Results for point defects in crystals that contain silicon: outward shift of the neighbours and gap between filled and empty levels

Calculations with PBE, carried out in VASP, gave the outward shift of the neighbours and gap between filled and empty levels of 11 point defects in crystals that contain silicon shown in the table.

```
crystal    crystal structure                                                       defect  mean outward shift of neighbours (Å)  gap between filled and empty levels (eV)
Si2GeN4                   Pm            Si-on-Ge antisite (site 2 of 2), cell of 28 atoms                                 -0.08                                     3.490
VCoSi           half-Heusler                           Co-on-V antisite, cell of 24 atoms                                 -0.02                                     0.033
Si4GeSnN8                 Pm                   Si vacancy (site 3 of 4), cell of 27 atoms                                 -0.39                                     0.461
Si3Ge3N8                 P-6                           N-on-Si antisite, cell of 28 atoms                                 -0.01                                     0.000
Hf3Si3N8                  R3                   N vacancy (next to 2 Si), cell of 27 atoms                                  0.08                                     0.290
Co4Si3Ge                  R3   Co vacancy (next to 6 Co, 1 Ge and 6 Si), cell of 31 atoms                                 -0.03                                     0.000
Si5Sn3                 P-43m         Si vacancy (next to 1 Si and 3 Sn), cell of 31 atoms                                 -0.19                                     0.000
Si8GeSn                  R3m                   Si vacancy (site 8 of 8), cell of 29 atoms                                 -0.26                                     0.000
ScTaSi2O8              I-4m2                                 Ta vacancy, cell of 47 atoms                                  0.20                                     0.000
W2MoSi6                 C222                           Mo-on-W antisite, cell of 36 atoms                                  0.00                                     0.000
Si4Ge3Sn                  Cm  Sn-on-Si antisite (next to 2 Ge and 2 Si), cell of 32 atoms                                  0.18                                     0.107
```

Of the crystals in the table, the Ta vacancy in ScTaSi2O8 had the largest outward shift of the neighbours (0.20 Å) and the Si vacancy in Si4GeSnN8 the smallest outward shift of the neighbours (-0.39 Å). Within this table, the gap between filled and empty levels could not be predicted from the outward shift of the neighbours. For the 4 crystals that contain tin, the outward shift of the neighbours averaged -0.17 Å. The other crystals averaged 0.02 Å.